# Crystals of two elements: maximum zone-centre phonon frequency without LO shift, mean nearest-neighbour distance and minimum optical phonon frequency

This table collects calculated maximum zone-centre phonon frequency without LO shift, mean nearest-neighbour distance and minimum optical phonon frequency for 18 crystals of two elements, obtained with PET-MAD-S 1.6 as implemented in UPET 0.3.1.

| crystal | structure | max. phonon at Γ, no LO shift (cm⁻¹) | mean nearest-neighbour distance (Å) | min. optical phonon at Γ (cm⁻¹) |
|---|---|---|---|---|
| Ge3N4 | P31c | 886.8 | 1.8315 | 116.69 |
| Au4C3 | R-3m | 493.1 | 2.1042 | -219.34 |
| Ge4C | Imma | 636.2 | 2.2583 | -605.79 |
| SiGe9 | I-4m2 | 383.0 | 2.4445 | 59.30 |
| Ge3As4 | P31c | 282.1 | 2.4487 | 45.02 |
| GeS2 | Pa-3 | 300.9 | 2.4532 | 33.10 |
| Ge11Pb | P3m1 | 279.9 | 2.4899 | 26.75 |
| W5Se8 | C2/m | 288.0 | 2.5135 | 34.55 |
| CuPt | R-3m | 244.4 | 2.6370 | 116.01 |
| MoGe2 | I4/mmm | 252.7 | 2.6676 | 182.14 |
| TaW2 | I4/mmm | 186.4 | 2.7628 | 141.83 |
| Sn3Sb5 | P4mm | 154.7 | 2.8769 | 48.17 |
| RbH | P6_3/mmc | 538.5 | 2.8849 | 52.57 |
| PaIr3 | Cu3Au type | 161.5 | 2.8877 | 112.22 |
| ZrAg5 | P4/mmm | 176.2 | 2.9066 | 62.07 |
| YAl2 | cubic Laves | 362.9 | 2.9411 | 144.85 |
| LiIn3 | Cu3Au type | 240.9 | 3.1835 | 59.67 |
| SrLa | WC type | 103.3 | 3.8841 | 44.46 |

On the whole, the maximum zone-centre phonon frequency without LO shift runs against the mean nearest-neighbour distance, with a larger mean nearest-neighbour distance usually accompanied by a lower maximum zone-centre phonon frequency without LO shift. For RbH and Ge3As4, the tendency is reversed. Although RbH has the larger mean nearest-neighbour distance (2.8849 Å against 2.4487 Å), its maximum zone-centre phonon frequency without LO shift of 538.5 cm⁻¹ is higher than that of Ge3As4, 282.1 cm⁻¹. With almost equal mean nearest-neighbour distance, 2.8769 Å for Sn3Sb5 and 2.8849 Å for RbH, the two differ clearly in maximum zone-centre phonon frequency without LO shift: 154.7 cm⁻¹ against 538.5 cm⁻¹. Among these crystals, the largest mean nearest-neighbour distance belongs to SrLa, at 3.8841 Å, and the smallest to Ge3N4, at 1.8315 Å. A negative value in the frequency columns marks an imaginary frequency. Such a value shows that the structure, in this form, is not stable.